## Calculated values of outward shift of the neighbours, maximum shift of a host atom, defect formation energy and density of states near the Fermi level for point defects in crystals that contain niobium

I ran r2SCAN+rVV10 calculations in the unnamed plane-wave code for 11 point defects in crystals that contain niobium, and the table gives the outward shift of the neighbours, maximum shift of a host atom, defect formation energy and density of states near the Fermi level that came out of them.

```
crystal   crystal structure                                                                        defect  mean outward shift of neighbours (Å)  max. shift of a host atom (Å)  defect formation energy (eV)  DOS within 0.4 eV of the Fermi level (states/eV per atom)
Hf3NbC4                R-3m                                    Hf vacancy (site 2 of 2), cell of 31 atoms                                 0.090                          0.092                          9.47                                                       0.27
Hf5NbC6               P-3m1                                    Hf vacancy (site 3 of 3), cell of 47 atoms                                 0.079                          0.091                          8.65                                                       0.20
NbFeF6                Fm-3m                                                  Nb vacancy, cell of 31 atoms                                 0.236                          0.236                          5.94                                                       0.24
NbW3Se8               P-6m2                              W-on-Se antisite (site 2 of 4), cell of 36 atoms                                −0.195                          0.201                          5.89                                                       0.31
NbWSe4                P-6m2  Se-on-W antisite, −2.4% biaxial strain in the (0001) plane, cell of 24 atoms                                 0.098                          0.162                          5.28                                                       0.55
Ta5NbN6                  Pm                                     N vacancy (site 6 of 6), cell of 23 atoms                                −0.009                          0.086                          3.82                                                       0.21
TiNbAl6                C2/m                    Al vacancy (next to 8 Al, 3 Nb and 1 Ti), cell of 23 atoms                                −0.039                          0.134                          3.06                                                       0.47
Nb2AsC             P6_3/mmc                                            As-on-C antisite, cell of 32 atoms                                 0.229                          0.231                          2.17                                                       0.34
Nb2Si3C5               P3m1                                     C vacancy (site 2 of 5), cell of 39 atoms                                −0.034                          0.249                          1.93                                                       0.34
NbMoN2                P-6m2                                           Mo-on-Nb antisite, cell of 36 atoms                                −0.007                          0.014                          1.61                                                       0.44
Ta3Nb                 Fm-3m                                           Ta-on-Nb antisite, cell of 32 atoms                                 0.009                          0.019                          0.01                                                       1.25
```

The defect formation energy ranges from 0.01 eV for the Ta-on-Nb antisite in Ta3Nb to 9.47 eV for the Hf vacancy in Hf3NbC4. Crystals with a higher defect formation energy mostly have a lower density of states near the Fermi level. The tendency does not hold for the Se-on-W antisite in NbWSe4 and the C vacancy in Nb2Si3C5. The defect formation energy of the Se-on-W antisite in NbWSe4 is 5.28 eV and that of the C vacancy in Nb2Si3C5 is 1.93 eV, but the density of states near the Fermi level of the Se-on-W antisite in NbWSe4, 0.55 states/eV per atom, is higher than the 0.34 states/eV per atom of the C vacancy in Nb2Si3C5.